# Calculated work function and maximum atomic spin moment of films that contain iron

The table lists the work function and maximum atomic spin moment of 9 films that contain iron, calculated with PBEsol in GPAW.

\begin{tabular}{lrrrr}
\hline
crystal & crystal structure & film & work function (eV) & max. spin moment of an atom (μB) \\
\hline
FeCoNi2(110) & Pmmm & 8.0 Å & 5.2 & 2.77 \\
FeNi2Ru(001) & – & 8 Å, Ru at the surface & 4.9 & 2.62 \\
AlFe(110) & CsCl type & 6.2 Å & 4.8 & 1.72 \\
Fe3Ni2(110) & C2/m & 11.2 Å & 4.8 & 2.67 \\
AlFe2Co(110) & P4/mmm & 7.7 Å & 4.7 & 2.39 \\
CrFeSb2(10-10) & P-3m1 & 13.6 Å & 4.6 & 2.70 \\
FeCoNi(11-20) & P3m1 & 6.1 Å & 4.4 & 2.86 \\
FeMoSi2(001) & P2\_1 & 14.0 Å & 3.9 & 1.36 \\
KMnFeAs2(110) & Cmme & 9.7 Å & 3.7 & 2.70 \\
\hline
\end{tabular}

Of all entries, FeCoNi(11-20) has the largest maximum atomic spin moment, at 2.86 μB. FeMoSi2(001) has the smallest, at 1.36 μB. No clear relation between work function and maximum atomic spin moment is apparent in this table. For the 4 entries that contain nickel, the mean maximum atomic spin moment comes to 2.73 μB. For the rest it is 2.17 μB.